The table lists mean nearest-neighbour distance and surface energy for 17 films with (100) faces. All values were calculated with MACE-MPA-0 in MACE.

```
crystal         crystal structure    film  mean nearest-neighbour distance (Å)  surface energy (J/m²)
Al4GaSb5(100)                Imm2   6.5 Å                                 2.66                  0.483
YClO(100)                  P4/nmm   7.7 Å                                 2.40                  0.671
VO2(100)                     C2/m  11.5 Å                                 1.84                  0.737
OsO2(100)                  rutile   8.9 Å                                 1.95                  1.745
Ni3Pd2(100)                  C2/m  11.0 Å                                 2.52                  1.980
Al2O3(100)                   C2/m  11.5 Å                                 1.80                  0.632
Al5SbAs4(100)               I-4m2   6.1 Å                                 2.47                  0.593
LiZrSiAs(100)              P4/nmm   7.3 Å                                 2.55                  1.427
PdPtS2(100)                  P2/m  21.4 Å                                 2.33                  0.674
Ga2InB2P5(100)              I-4m2   7.2 Å                                 2.13                  0.549
SiO2(100)                I4_1/amd   7.0 Å                                 1.71                  0.946
GeSnO4(100)                 I-4m2   7.8 Å                                 1.91                  0.756
TiAl2Ni(100)               I4/mmm   6.5 Å                                 2.56                  1.353
TiO2(100)                P4_2/mnm   6.9 Å                                 1.89                  0.660
Ni2Cu5(100)                  C2/m   4.0 Å                                 2.43                  1.797
WSiGe(100)                   Cmcm   9.3 Å                                 2.57                  1.576
FeCo2Ni2(100)                C2/m  10.6 Å                                 2.43                  2.410
```

Knowing the mean nearest-neighbour distance of a crystal here says little about its surface energy. With a mean nearest-neighbour distance of 2.40 Å, YClO(100) nearly matches Ni2Cu5(100) at 2.43 Å. The surface energy is 0.671 J/m² for YClO(100) but 1.797 J/m² for Ni2Cu5(100).